The table below collects the formation energy, lattice parameter c, lattice parameter b and volume per atom of 8 crystals of space group Pmc2_1 that contain silicon, all of which were calculated at the LDA level with SIESTA 5.4.2.

| crystal | formation energy (eV/atom) | c (Å) | b (Å) | volume per atom (Å³) |
|---|---|---|---|---|
| NiPtSi2 | −0.640 | 5.320 | 5.75 | 13.114 |
| NiPtSiGe | −0.480 | 5.384 | 5.88 | 13.827 |
| PdPtSi2 | −0.676 | 5.535 | 5.97 | 14.562 |
| PdPtSiGe | −0.573 | 5.615 | 6.06 | 15.214 |
| ZrIrSi2 | −0.625 | 5.804 | 4.83 | 15.591 |
| VIrSi2 | −0.432 | 5.935 | 4.52 | 13.019 |
| TaIrSi2 | −0.365 | 6.139 | 4.63 | 14.102 |
| TiIrSi2 | −0.618 | 6.239 | 4.62 | 13.669 |

On the whole, the lattice parameter c and the lattice parameter b move in opposite directions: where the lattice parameter c is larger, the lattice parameter b is usually smaller. A counterexample is provided by PdPtSiGe, whose lattice parameter c is larger than that of NiPtSi2 (5.615 Å against 5.320 Å) while its lattice parameter b is larger (6.06 Å against 5.75 Å).